Table 1 gives calculated values of band gap and volume per atom for 9 crystals of space group Pmn2_1. The calculations used PBE+D3(BJ) and were run in VASP.

```
crystal,band gap (eV),volume per atom (Å³)
NaSbTeSe,0.3,28.0
ZrMoTe4,0.0,25.9
HfMoTe4,0.0,25.7
TaIrTe4,0.0,25.3
TiMoTe4,0.0,24.4
CuSbTe2,0.0,24.3
WSe2,0.0,20.4
V2TeSe3,0.0,20.4
VAsO5,1.6,13.1
```

Within this table, the band gap and the volume per atom show no evident correlation. Of the crystals listed, NaSbTeSe has the largest volume per atom, at 28.0 Å³. The smallest volume per atom belongs to VAsO5, at 13.1 Å³. PBE+D3(BJ) tends to underestimate band gaps relative to measurement.